Volume per atom and density of crystals that contain aluminium

Calculations with r2SCAN in the unnamed plane-wave code provide the volume per atom and density of the 11 crystals that contain aluminium shown in the table below. The column of mean atomic mass is obtained from the formula of each crystal rather than from the calculations.

\begin{tabular}{lrrrr}
\hline
crystal & structure & volume per atom (Å³) & mean atomic mass (u) & density (g/cm³) \\
\hline
ScAlGa6N8 & C2/m & 9.5 & 38 & 6.6 \\
Zn3Al2SnO8 & Cm & 10.7 & 35 & 5.5 \\
Na2AlNiF7 & Imma & 11.7 & 24 & 3.4 \\
Al8Co3Ni4Rh & P4/mmm & 11.8 & 46 & 6.4 \\
Al3NiAg2 & P4/mmm & 14.6 & 59 & 6.7 \\
Al2PN & Ima2 & 15.0 & 25 & 2.7 \\
Al5Mo & P6\_322 & 15.1 & 38 & 4.2 \\
Hf5Al2C3 & R-3m & 15.8 & 98 & 10.3 \\
Ta4Al3Ru & Im-3m & 16.2 & 113 & 11.6 \\
Al3Sb2N & P3m1 & 22.7 & 56 & 4.1 \\
AlGaIn4As6 & Cm & 26.4 & 84 & 5.3 \\
\hline
\end{tabular}

A higher mean atomic mass is, for the most part, accompanied by a larger volume per atom. ScAlGa6N8 departs from this trend. Its mean atomic mass is higher than that of Al2PN (38 u against 25 u), yet its volume per atom is smaller (9.5 Å³ against 15.0 Å³).